Results for crystals of space group P3m1 that contain phosphorus: density of states near the Fermi level, volume per atom and formation energy

The table below lists the density of states near the Fermi level, volume per atom and formation energy of 8 crystals of space group P3m1 that contain phosphorus, calculated with PBEsol in Quantum ESPRESSO 7.5. The mean atomic mass requires no calculation beyond the formula itself.

| crystal | DOS within 0.2 eV of the Fermi level (states/eV per atom) | mean atomic mass (u) | volume per atom (Å³) | formation energy (eV/atom) |
|---|---|---|---|---|
| Ga2SbP | 0.05 | 73.0 | 24.155 | −0.17 |
| IrPbAsP | 0.47 | 126.3 | 23.729 | 0.05 |
| RhPbAsP | 0.47 | 104.0 | 23.218 | 0.00 |
| In3AsPN | 0.12 | 77.4 | 22.658 | 0.03 |
| In4PN3 | 0.10 | 66.5 | 17.528 | 0.03 |
| Ga4PN3 | 0.06 | 44.0 | 13.275 | −0.37 |
| Al4PN3 | 0.06 | 22.6 | 12.486 | −1.03 |
| B4PN3 | 0.08 | 14.5 | 7.141 | −0.73 |

As a rule, though not without exceptions, a higher density of states near the Fermi level goes together with a higher formation energy in this table. This does not hold for B4PN3 and Ga2SbP. Although the density of states near the Fermi level of B4PN3 is higher (0.08 states/eV per atom compared with 0.05 states/eV per atom), its formation energy is lower (−0.73 eV/atom compared with −0.17 eV/atom). The 3 crystals that contain arsenic have a mean density of states near the Fermi level of 0.35 states/eV per atom, against 0.07 states/eV per atom for the others.